# Calculated band gap, lattice parameter a and density for crystals of space group P3m1 that contain hydrogen

For 8 crystals of space group P3m1 that contain hydrogen, band gap, lattice parameter a and density were calculated with PBE, using Quantum ESPRESSO. The results are collected below. The mean atomic mass is not a calculated result. It follows from the chemical formula.

| crystal | band gap (eV) | a (Å) | mean atomic mass (u) | density (g/cm³) |
|---|---|---|---|---|
| ZnAg2GeH8 | 0.00 | 4.743 | 30.15 | 3.320 |
| ZnAg2SnH8 | 0.00 | 4.783 | 33.99 | 3.675 |
| GaCdGeH | 0.00 | 3.996 | 63.94 | 5.742 |
| ZnAg2SiH8 | 0.00 | 4.734 | 26.44 | 2.964 |
| CaGaSnH | 0.21 | 4.390 | 57.38 | 4.612 |
| SrGaSnH | 0.39 | 4.487 | 69.27 | 5.104 |
| SrGaGeH | 0.39 | 4.253 | 57.75 | 4.889 |
| CaGaGeH | 0.46 | 4.149 | 45.86 | 4.277 |

Most crystals with a higher density have a smaller lattice parameter a, with some exceptions. Compare SrGaSnH and CaGaGeH. With 5.104 g/cm³, the density of SrGaSnH is higher than the 4.277 g/cm³ of CaGaGeH, yet its lattice parameter a, 4.487 Å, is larger than 4.149 Å.